### Computed formation energy, density and volume per atom of crystals of space group C2/m

For 8 crystals of space group C2/m, the table gives the formation energy, density and volume per atom calculated with PBEsol in the unnamed plane-wave code. No calculation is involved in the mean atomic mass, which is taken from the formula.

| crystal | formation energy (eV/atom) | mean atomic mass (u) | density (g/cm³) | volume per atom (Å³) |
|---|---|---|---|---|
| Sc3Al2BN6 | -1.28 | 24 | 3.8 | 10.41 |
| InB2N3 | -0.40 | 30 | 4.2 | 11.80 |
| W7Mo | 0.00 | 173 | 18.3 | 15.65 |
| Ag2Au3Sn | -0.06 | 154 | 14.3 | 17.91 |
| Bi4PIO4 | -0.89 | 106 | 9.1 | 19.29 |
| Zn6Te5Se | -0.19 | 92 | 7.0 | 21.96 |
| In3Sn | -0.01 | 116 | 7.4 | 25.89 |
| HfW2SnTe8 | -0.14 | 140 | 8.1 | 28.62 |

Of all entries, W7Mo has the highest density, at 18.3 g/cm³, and Sc3Al2BN6 the lowest, at 3.8 g/cm³. Density and mean atomic mass tend to rise together here: a higher mean atomic mass mostly comes with a higher density. In3Sn and Bi4PIO4 go against this tendency. The mean atomic mass of In3Sn is higher (116 u against 106 u), but its density is lower (7.4 g/cm³ against 9.1 g/cm³). More room per atom explains why In3Sn is less dense than Bi4PIO4 even with heavier atoms. Its volume per atom is 25.89 Å³, compared with 19.29 Å³ for Bi4PIO4, and density is mean atomic mass divided by volume per atom.